We calculated the density and mean nearest-neighbour distance of 10 crystals that contain scandium with MACE-MPA-0+D3(BJ), running MACE 0.3.16, and the values are set out in the table below. The mean atomic mass listed in the table followed from the formula alone, not from the calculations.

| crystal | structure | density (g/cm³) | mean atomic mass (u) | mean nearest-neighbour distance (Å) |
|---|---|---|---|---|
| ScAl2GaN4 | P4mm | 4.89 | 28 | 2.02 |
| ScBiO3 | R3m | 6.79 | 60 | 2.07 |
| PrSc3B4O12 | R32 | 3.81 | 26 | 1.54 |
| YScO3 | C2/m | 4.88 | 36 | 2.13 |
| Y3Sc4N7 | R3m | 5.11 | 39 | 2.32 |
| YSc2N3 | P-3m1 | 4.96 | 37 | 2.29 |
| ScAlInN3 | Imm2 | 5.88 | 38 | 2.12 |
| ScGaInN3 | P2_1/m | 6.78 | 45 | 2.18 |
| Sc2AlInO6 | P-6m2 | 4.60 | 33 | 2.00 |
| Ba2ScNbO6 | Pmm2 | 5.88 | 51 | 2.17 |

The values of the density spanned the range between PrSc3B4O12, with 3.81 g/cm³, and ScBiO3, with 6.79 g/cm³. Crystals with a higher mean atomic mass tended to have a higher density as well. An exception was found in YScO3 and ScAl2GaN4. Although the mean atomic mass was higher for YScO3 (36 u) than for ScAl2GaN4 (28 u), the density of YScO3 was lower: 4.88 g/cm³ against 4.89 g/cm³. The density of a crystal is its mean atomic mass divided by its volume per atom. With the mass in u and the volume in Å³, the quotient was multiplied by 1.6605 to express it in g/cm³.